### Formation energy and volume per atom of crystals of space group I4/m

The table lists the formation energy and volume per atom of 7 crystals of space group I4/m, calculated with r2SCAN in GPAW.

```
crystal    formation energy (eV/atom)  volume per atom (Å³)
Sr2HfTiO6                     -3.5288                  12.8
Ag4Mo                          0.4613                  17.5
Sr2HfRuO6                     -2.8373                  12.9
Zr5Te4                        -0.9761                  25.3
Hf5CN4                        -1.7839                  11.8
Sr2HfPbO6                     -2.7754                  14.2
Pd4Mo                         -0.0825                  14.9
```

In general, the formation energy is higher where the volume per atom is larger. Although Sr2HfRuO6 has a larger volume per atom than Hf5CN4 (12.9 Å³ and 11.8 Å³), its formation energy of -2.8373 eV/atom is lower than the -1.7839 eV/atom of Hf5CN4. Zr5Te4 has the largest volume per atom in the table, 25.3 Å³. The smallest value, 11.8 Å³, belongs to Hf5CN4. It cannot be inferred from these calculations that all of the crystals are obtainable in practice, and some have so far been proposed only theoretically.